## Results for crystals of space group P4mm: elastic constant C13, Fermi velocity and elastic constant C33

For 18 crystals of space group P4mm, the elastic constant C13, Fermi velocity and elastic constant C33 were calculated with PBEsol using VASP. The results are tabulated below.

| crystal | C13 (GPa) | mean Fermi velocity (×10⁵ m/s) | C33 (GPa) |
|---|---|---|---|
| NbW2Mo | 175.04 | 7.6 | 473.3 |
| TaNbW2 | 177.24 | 7.2 | 384.8 |
| Pt2SiGe | 133.60 | 7.8 | 383.5 |
| TiTaRe2 | 194.86 | 5.5 | 372.6 |
| NbAlCoRu | 160.02 | 2.9 | 368.4 |
| ZnIrRuSn | 159.87 | 5.7 | 331.0 |
| TiTaCuRu | 173.60 | 2.8 | 262.0 |
| TaAlCoCu | 148.98 | 3.6 | 258.0 |
| NbAlNiRu | 186.66 | 3.3 | 251.8 |
| MnCdCoSi | 101.65 | 4.2 | 220.1 |
| CdCoNiGe | 117.72 | 3.7 | 201.9 |
| AlGaNiPd | 157.23 | 8.0 | 201.2 |
| AlGaAu | 79.24 | 9.2 | 193.7 |
| ZrTiS2 | 73.19 | 4.2 | 169.6 |
| GaCoAgAu | 135.06 | 4.8 | 161.7 |
| ZnAlIn | 50.32 | 9.7 | 109.9 |
| GaInSbP | 37.56 | 8.8 | 76.5 |
| NaScCdHg | 29.94 | 3.9 | 49.7 |

At the top of the range for elastic constant C33 stood NbW2Mo with 473.3 GPa, and at the bottom stood NaScCdHg with 49.7 GPa. In most cases, a crystal with a higher elastic constant C13 also showed a higher elastic constant C33.

One case ran the other way: NbAlNiRu, with the higher elastic constant C13 (186.66 GPa against 133.60 GPa for Pt2SiGe), had an elastic constant C33 of 251.8 GPa, lower than the 383.5 GPa of Pt2SiGe. The elastic constant C13 of NbW2Mo (175.04 GPa) was close to that of TiTaCuRu (173.60 GPa). Their elastic constant C33 still differed clearly, at 473.3 GPa against 262.0 GPa.